Here we compare 9 crystals of three elements in terms of their elastic constant C44, longitudinal speed of sound, elastic constant C13 and maximum zone-centre phonon frequency without LO shift. The values were computed with PET-OMat-S, using UPET.

| crystal | C44 (GPa) | longitudinal speed of sound (km/s) | C13 (GPa) | max. phonon at Γ, no LO shift (cm⁻¹) |
|---|---|---|---|---|
| ZrNb6N7 (R-3m) | 155.21 | 6.955 | 224.0 | 526.3 |
| W6Si2Ge (P-62m) | 97.08 | 4.636 | 221.7 | 367.1 |
| PdPtSi (P-62m) | 75.70 | 4.571 | 153.2 | 385.8 |
| Li8TaO6 (R-3) | 68.48 | 6.433 | 62.2 | 676.5 |
| Ni6SiS2 (I4mm) | 68.40 | 5.857 | 113.2 | 441.6 |
| NiPtSi (I-4m2) | 54.64 | 4.630 | 165.2 | 355.7 |
| Li6SeS2 (I4/mmm) | 29.43 | 6.062 | 18.5 | 466.7 |
| MgHg4Se5 (I-4m2) | 21.91 | 3.016 | 35.9 | 271.3 |
| HgCdTe2 (P-4m2) | 19.43 | 2.821 | 27.8 | 132.6 |

The longitudinal speed of sound is highest for ZrNb6N7 (6.955 km/s) and lowest for HgCdTe2 (2.821 km/s). The maximum zone-centre phonon frequency without LO shift and the longitudinal speed of sound broadly go together: where the maximum zone-centre phonon frequency without LO shift is higher, the longitudinal speed of sound is usually higher as well. Compare PdPtSi with W6Si2Ge. Although PdPtSi has the higher maximum zone-centre phonon frequency without LO shift (385.8 cm⁻¹ versus 367.1 cm⁻¹), its longitudinal speed of sound of 4.571 km/s is lower than that of W6Si2Ge, which is 4.636 km/s.